How crystals that contain iron compare in net spin moments per atom

VASP 6.6.1 calculations at the BLYP level supplied the net spin moments per atom of the 12 crystals that contain iron collected here. Before these calculations, the crystal structures were relaxed with PBE. One column stands apart: the mean atomic mass follows from the composition, not from the calculations.

| crystal | structure | net moment per atom (μB) | mean atomic mass (u) |
|---|---|---|---|
| FeSnBi2O6 | Cm | 0.4 | 69 |
| LaFeO3 | R-3c | 0.6 | 49 |
| FeNi3 | Fm-3m | 1.1 | 58 |
| FeNi3 | I4/mmm | 1.1 | 58 |
| FeNi3 | Pmmn | 1.1 | 58 |
| FeNiPdPt | Pmmm | 1.1 | 104 |
| FeNi3 | Cu3Au type | 1.2 | 58 |
| MnFe2Co7Pt2 | Pmm2 | 1.7 | 81 |
| Fe2Co2Ni | R3m | 1.8 | 58 |
| Fe3Co2Pt | Cmmm | 2.0 | 80 |
| Fe6Co4NiPt | C2/m | 2.0 | 69 |
| Fe4Co3Ni | Im-3m | 2.1 | 57 |

No other crystal in the table reaches the net spin moment per atom of Fe4Co3Ni, 2.1 μB, and none falls below that of FeSnBi2O6, 0.4 μB. Knowing the mean atomic mass of a crystal here says little about its net spin moment per atom. Among the 5 crystals that contain cobalt, the mean net spin moment per atom is 1.9 μB, compared with 0.9 μB among the others. A close match in mean atomic mass does not guarantee one in net spin moment per atom. FeNi3 (Fm-3m) (58 u) and Fe4Co3Ni (57 u) show this, with net spin moments per atom of 1.1 μB and 2.1 μB.